This table holds calculated band gap, electron affinity and ionisation energy for 10 films that contain oxygen. The calculations were done in SIESTA at the BLYP level. All structures come from a preceding relaxation carried out with PBE.

```
crystal           crystal structure    film  band gap (eV)  electron affinity (eV)  ionisation energy (eV)
Li2NbBiO6(11-20)                R-3  10.5 Å            0.8                     6.1                    6.91
TiGeO4(010)                    Cmmm  16.3 Å            1.0                     6.3                    7.27
TiSiO4(100)                    Cmmm  12.6 Å            1.4                     6.0                    7.31
SiO2(110)                    C222_1  13.2 Å            1.5                     4.8                    6.26
MgV2O6(010)                    C2/m   3.5 Å            2.4                     4.7                    7.05
MgAlGaO4(11-20)                 R3m   6.3 Å            2.5                     3.4                    5.90
Li2ZrO3(010)                   C2/c   9.1 Å            3.0                     2.1                    5.12
YTaO4(010)                     C2/c  16.6 Å            3.5                     3.2                    6.75
YAlO3(11-20)                   R-3c   5.3 Å            4.1                     1.8                    5.92
Al2O3(100)                     C2/m  11.6 Å            4.5                     2.3                    6.77
```

There is a tendency for the band gap to be smaller when the electron affinity is larger. Compare TiGeO4(010) with Li2NbBiO6(11-20). The electron affinity of TiGeO4(010) is larger (6.3 eV against 6.1 eV), while its band gap is larger (1.0 eV against 0.8 eV), contrary to the tendency.

The 3 crystals that contain aluminium have a mean band gap of 3.7 eV. For the others, the mean is 1.9 eV. The largest band gap in the table belongs to Al2O3(100), at 4.5 eV. The smallest belongs to Li2NbBiO6(11-20), at 0.8 eV.